## Table of band gap and refractive index: crystals of space group R-3m that contain oxygen

The table lists band gap and refractive index for 10 crystals of space group R-3m that contain oxygen, calculated with PBE in VASP 6.6.1.

| crystal | band gap (eV) | long-wavelength refractive index |
|---|---|---|
| LiRhO2 | 1.34 | 2.7 |
| AgBiO2 | 0.94 | 2.5 |
| KBiO2 | 0.93 | 2.3 |
| LaCuO2 | 2.54 | 2.2 |
| LaAgO2 | 2.90 | 2.2 |
| Ca3ZnO4 | 3.00 | 2.0 |
| CsLi6BiO6 | 1.48 | 2.0 |
| RbLi6BiO6 | 1.50 | 2.0 |
| NaYO2 | 4.27 | 1.9 |
| K2CdSe2O6 | 3.53 | 1.8 |

By and large, the crystals with the larger band gap are those with the lower refractive index. Compare LaAgO2 with CsLi6BiO6. With 2.90 eV, LaAgO2 has the larger band gap (against 1.48 eV), yet its refractive index of 2.2 is higher than the 2.0 of CsLi6BiO6. Refractive index ranges from 1.8 for K2CdSe2O6 to 2.7 for LiRhO2.

With PBE, calculated band gaps tend to be smaller than measured ones.